We computed the maximum atomic spin moment and gap between filled and empty levels of 8 point defects in crystals that contain magnesium with revPBE in SIESTA. The values are listed below. The geometries entering these calculations come from a prior relaxation with PBEsol.

| crystal | crystal structure | defect | max. spin moment of an atom (μB) | gap between filled and empty levels (eV) |
|---|---|---|---|---|
| Li6MgF8 | Fm-3m | Li vacancy, cell of 29 atoms | 0.13 | 0.00 |
| Mg2SiGeO6 | R3 | Mg-on-Ge antisite, cell of 40 atoms | 0.18 | 0.00 |
| MgZn7O8 | Amm2 | Ag-doped, cell of 32 atoms | 0.29 | 0.00 |
| BaLi2MgP2O8 | P-3 | Si-doped, cell of 42 atoms | 0.41 | 0.00 |
| MgZnO2 | Pmmm | Au-doped, cell of 48 atoms | 0.45 | 0.45 |
| KMgF3 | cubic perovskite | Sb-doped, cell of 35 atoms | 0.60 | 0.69 |
| MgF2 | Pa-3 | O-doped, cell of 24 atoms | 0.84 | 1.69 |
| MgNb2O6 | P-42_1m | Ir-doped, cell of 36 atoms | 0.97 | 0.04 |

Looking down the table, one sees that the maximum atomic spin moment mostly follows the gap between filled and empty levels: crystals with a larger gap between filled and empty levels usually have a larger maximum atomic spin moment. The trend does not hold for Sb-doped KMgF3 and Ir-doped MgNb2O6. Although Sb-doped KMgF3 has the larger gap between filled and empty levels of the two (0.69 eV against 0.04 eV), its maximum atomic spin moment is smaller than that of Ir-doped MgNb2O6 (0.60 μB against 0.97 μB). Of all entries, Ir-doped MgNb2O6 shows the largest maximum atomic spin moment, at 0.97 μB, while the Li vacancy in Li6MgF8 shows the smallest maximum atomic spin moment, at 0.13 μB.